Density of states near the Fermi level, distance to the site's neighbours and change in volume per atom of point defects in crystals that contain platinum

The table lists density of states near the Fermi level, distance to the site's neighbours and change in volume per atom for 11 point defects in crystals that contain platinum, calculated with r2SCAN in the unnamed code.

| crystal | crystal structure | defect | DOS within 0.4 eV of the Fermi level (states/eV per atom) | mean distance to neighbours (Å) | change in volume (%) |
|---|---|---|---|---|---|
| VPt3 | I4/mmm | Au-doped, cell of 32 atoms | 0.81 | 2.783 | 0.48 |
| PtTe2 | CdI2 type | S-doped, cell of 27 atoms | 0.35 | 2.497 | −0.81 |
| SrPtSb | P-6m2 | 25% Sn, +0.75% biaxial strain in the (0001) plane | 0.47 | 2.614 | −0.35 |
| AlPt | P2_13 | 3.12% Mn | 0.16 | 2.712 | 0.29 |
| SrPt3P | P4/nmm | Al-doped, cell of 30 atoms | 0.37 | 2.540 | 0.39 |
| In2Pt | antifluorite | 2.5% Ga | 0.38 | 2.652 | −0.45 |
| Pt2Si | P-62m | 5.56% Ni | 0.20 | 2.736 | −0.92 |
| ZrTiPt2Si4 | Pm | 25% Au | 0.36 | 2.725 | 2.01 |
| Al4CuPt3 | R3 | 25% Sn | 0.27 | 2.744 | 8.07 |
| TiPt3 | Cu3Au type | Co-doped, cell of 32 atoms | 0.56 | 2.711 | −1.03 |
| InPt7 | Fm-3m | Ga-doped, cell of 64 atoms | 1.10 | 2.769 | −0.46 |

The distance to the site's neighbours varies without clear regard to the density of states near the Fermi level.